This entry records the formation energy, mean nearest-neighbour distance and density of 10 crystals of two elements. The values came from PET-OMat-S calculations run in UPET. The mean atomic mass in the table was not calculated in these runs. It follows from the formula.

| crystal | structure | formation energy (eV/atom) | mean atomic mass (u) | mean nearest-neighbour distance (Å) | density (g/cm³) |
|---|---|---|---|---|---|
| Li3Sb | P4/mmm | -0.4564 | 35.6 | 2.959 | 3.2 |
| CoNi6 | C2/m | -0.0034 | 58.7 | 2.470 | 9.1 |
| FeAs | Pnma | -0.1989 | 65.4 | 2.314 | 8.1 |
| YC6 | Pm-3m | 1.9331 | 23.0 | 1.541 | 4.1 |
| YBi | CsCl type | -0.6077 | 148.9 | 3.372 | 8.4 |
| Al9Ir2 | P2_1/c | -0.5141 | 57.0 | 2.543 | 5.7 |
| Ge5Pb3 | P3m1 | 0.2221 | 123.1 | 2.629 | 6.6 |
| Si5C7 | P3m1 | 0.4278 | 18.7 | 1.767 | 3.1 |
| VSi3 | I4/mmm | 0.1127 | 33.8 | 2.562 | 4.3 |
| MnGa | P4/mmm | -0.1468 | 62.3 | 2.642 | 7.7 |

At the top of the range for density stood CoNi6 with 9.1 g/cm³, and at the bottom stood Si5C7 with 3.1 g/cm³. A higher density tended to go with a higher mean atomic mass in this table. One case ran the other way: CoNi6, with the higher density (9.1 g/cm³ against 6.6 g/cm³ for Ge5Pb3), had a mean atomic mass of 58.7 u, lower than the 123.1 u of Ge5Pb3. Although the atoms of Ge5Pb3 were heavier on average, it was the less dense of the two. Its volume per atom was 30.9 Å³, compared with 10.8 Å³ for CoNi6, and density is mean atomic mass divided by volume per atom. That explained it fully.